Table of maximum atomic spin moment and degree of spin polarisation near the Fermi level for crystals of three elements

This table covers 11 crystals of three elements. It gives their maximum atomic spin moment and degree of spin polarisation near the Fermi level, calculated with WC. The program was FLEUR MaX-R8.1. Before these calculations, the structures were relaxed with PBE. The mean atomic mass is not a calculated result. It follows from the formula.

| crystal | structure | max. spin moment of an atom (μB) | degree of spin polarisation (%) | mean atomic mass (u) |
|---|---|---|---|---|
| ZrTiN2 | P-6m2 | 0.335 | 19 | 41.78 |
| Zr2CrN3 | I4/mmm | 2.611 | 3 | 46.08 |
| NaCeO2 | I4_1/amd | 0.915 | 98 | 48.78 |
| ZnFe6Si | P2/m | 2.492 | 1 | 53.57 |
| Fe2CoNi | Cm | 2.589 | 58 | 57.33 |
| GaFe6Bi | P-6m2 | 2.392 | 3 | 76.72 |
| Fe3Ni2Pt | C2/m | 2.752 | 45 | 80.00 |
| Nd2SbO2 | I4/mmm | 3.015 | 97 | 88.45 |
| Fe2CoPt | P2/m | 2.793 | 63 | 91.43 |
| MnRh2Sn | Heusler | 3.836 | 10 | 94.87 |
| Sr2SmIn | Heusler | 5.942 | 83 | 110.11 |

The largest maximum atomic spin moment belongs to Sr2SmIn, at 5.942 μB. The smallest maximum atomic spin moment belongs to ZrTiN2, at 0.335 μB. As a rule, the mean atomic mass is higher where the maximum atomic spin moment is larger. The rule is not strict. Compare Zr2CrN3 and GaFe6Bi. The maximum atomic spin moment of Zr2CrN3 is larger: 2.611 μB against 2.392 μB. But its mean atomic mass is lower: 46.08 u against 76.72 u.